# Crystals that contain calcium: elastic constant C44, Poisson's ratio and density

Using LDA in Quantum ESPRESSO, the elastic constant C44, Poisson's ratio and density were calculated for 14 crystals that contain calcium, and these values make up the table below.

```
crystal,structure,C44 (GPa),Poisson's ratio,density (g/cm³)
CaCN2,R-3m,3.2,0.4073,2.43
CaCl2,fluorite,8.5,0.3456,2.66
RbCaCl3,cubic perovskite,8.7,0.2947,2.72
CaTl,CsCl type,36.5,0.2822,7.68
Ca2PCl,R-3m,27.1,0.2423,2.61
Ca2PBr,R-3m,26.0,0.2417,3.18
CaTe,rock salt,19.9,0.2412,4.65
Ca2PI,R-3m,25.1,0.2399,3.62
CaGeO3,cubic perovskite,142.2,0.2354,5.26
CaSe,rock salt,28.6,0.2300,4.07
CaS,rock salt,35.2,0.2263,2.78
CaO,rock salt,79.8,0.2249,3.57
CaH2,fluorite,32.6,0.2216,1.88
CaSiO3,cubic perovskite,222.6,0.2171,4.35
```

At 0.4073, the Poisson's ratio of CaCN2 is the highest in the table, whereas CaSiO3 has the lowest Poisson's ratio, with 0.2171. There is a tendency in the table for a higher elastic constant C44 to go together with a lower Poisson's ratio, even if not every crystal fits it. An example that breaks the trend is CaTl, whose elastic constant C44 of 36.5 GPa is higher than the 25.1 GPa of Ca2PI, but whose Poisson's ratio of 0.2822 is higher than the 0.2399 of Ca2PI. When only one element is changed down a group, as in CaO 0.2249, CaS 0.2263, CaSe 0.2300, CaTe 0.2412, the Poisson's ratio goes up at every step.